We report the work function and mean nearest-neighbour distance of 13 single layers. All values were computed with PBE+D3(BJ) in CP2K 2026.2.

```
crystal,work function (eV),mean nearest-neighbour distance (Å)
Sn2Te2SeS,5.11,2.7535
Si,4.71,2.2428
LaBr2,4.33,3.0524
AgF2,7.37,2.1163
In3Te4,4.95,2.9474
SnTeSe,5.12,2.8185
Sr2CuI2O2,5.87,2.5713
GeSnTe4,4.27,2.8705
In2Te3,5.34,2.9417
SnTeS,5.11,2.7196
LaTe3,5.22,3.1934
Ge,4.92,2.3627
Sn4Te4Se3S,5.14,2.7778
```

The mean nearest-neighbour distance and the work function show no clear relation in this table. The work function reaches its maximum of 7.37 eV for AgF2. Its minimum, 4.27 eV, belongs to GeSnTe4.